This entry covers 7 crystals that contain oxygen. Their band gaps were calculated with r2SCAN, using GPAW. The geometries used here come from an earlier relaxation with PBE. The column of mean atomic mass comes from the formula, not from the calculations. Whether each of these crystals can be made is not shown by the calculations. Some are known only in theory.

```
crystal    structure  mean atomic mass (u)  band gap (eV)
Ba2ZrSnO6      Fm-3m                  58.1            4.3
La2ScAlO6     P4/mmm                  44.6            3.4
Ba2HfTiO6     P4/mmm                  59.7            2.1
Ti2As2O         Cmcm                  52.3            0.0
YGaPbO4         I4mm                  61.4            1.9
Zr3HfO8        P-4m2                  48.3            4.7
ScTaGe2O6      Fm-3m                  46.7            1.9
```

Knowing the band gap of a crystal in this table says little about its mean atomic mass.